## On the mean nearest-neighbour distance, electron affinity, band gap and surface energy of films that contain sulfur

The table below collects the mean nearest-neighbour distance, electron affinity, band gap and surface energy of 13 films that contain sulfur, all of them calculated with PBEsol in GPAW.

```
crystal         crystal structure    film  mean nearest-neighbour distance (Å)  electron affinity (eV)  band gap (eV)  surface energy (J/m²)
RbLiS(100)                 P4/nmm   8.7 Å                                2.665                   1.529            2.2                   0.41
SrAgSF(100)                P4/nmm   4.0 Å                                2.431                   3.400            1.2                   0.66
Pb2SeS(100)                Pmn2_1   8.6 Å                                2.781                   3.563            1.0                   0.33
ZnHgSeS(11-20)               P3m1   4.0 Å                                2.338                   3.812            2.1                   0.17
MgCdTeS(11-20)                R3m   8.6 Å                                2.509                   3.987            1.8                   0.31
ZnHgS2(11-20)                 R3m   5.9 Å                                2.322                   4.291            1.6                   0.35
AgBiSCl2(100)                Cmcm   6.0 Å                                2.484                   4.319            1.8                   0.34
Ga2SeS(100)                Pmn2_1   7.5 Å                                2.348                   4.450            1.3                   0.55
In2S3(0001)                  R-3c   5.9 Å                                2.447                   4.599            1.3                   0.34
BaMoS4(001)                I4_1/a  12.2 Å                                2.345                   4.599            1.1                   0.18
LiCuS2(100)                  Pnnm  11.7 Å                                2.290                   5.245            0.6                   0.32
HgS(110)              zinc blende  16.6 Å                                2.506                   5.258            0.3                   0.25
AlGaS3(100)                  C2/m   7.6 Å                                2.284                   5.495            0.7                   0.15
```

The band gap and the electron affinity tend to run in opposite directions: where the band gap is larger, the electron affinity is mostly smaller. Compare AgBiSCl2(100) and SrAgSF(100). Although the band gap of AgBiSCl2(100) is larger (1.8 eV against 1.2 eV), its electron affinity (4.319 eV) is larger than the 3.400 eV of SrAgSF(100). Another departure occurs between Ga2SeS(100) and Pb2SeS(100). Here Ga2SeS(100) combines the larger band gap, 1.3 eV as against 1.0 eV, with an electron affinity of 4.450 eV that is larger than that of Pb2SeS(100) (3.563 eV).